Crystals of space group P3m1: calculated transverse speed of sound, density and minimum optical phonon frequency

For 7 crystals of space group P3m1, the transverse speed of sound, density and minimum optical phonon frequency were computed with Stillinger-Weber. The program used was LAMMPS 22 Jul 2025. The table summarises the results.

```
crystal      transverse speed of sound (km/s)  density (g/cm³)  min. optical phonon at Γ (cm⁻¹)
Zn3TeS2                                  2.81            4.691                               68
Zn2HgSeS2                                2.10            5.797                               60
Cd3TeS2                                  2.38            5.306                               58
Cd4Te2SeS                                2.11            5.658                               42
Zn2Cd2Te3Se                              1.98            5.760                               41
Cd5HgSe3S3                               2.40            5.766                               34
Cd5HgTe6                                 1.74            6.232                               23
```

When we compare density and transverse speed of sound, we find that they tend to move in opposite directions: a higher density mostly goes with a lower transverse speed of sound. Not every crystal fits this picture. For Cd5HgSe3S3 the density is 5.766 g/cm³, which is higher than the 5.658 g/cm³ of Cd4Te2SeS, but for Cd4Te2SeS the transverse speed of sound is 2.11 km/s, and that of Cd5HgSe3S3, 2.40 km/s, is higher. Of the crystals in the table, Zn3TeS2 has the highest transverse speed of sound, 2.81 km/s, and Cd5HgTe6 has the lowest, 1.74 km/s. A word of caution is in order. Calculations like these do not reveal whether all of these crystals can be made, and some are known only on paper.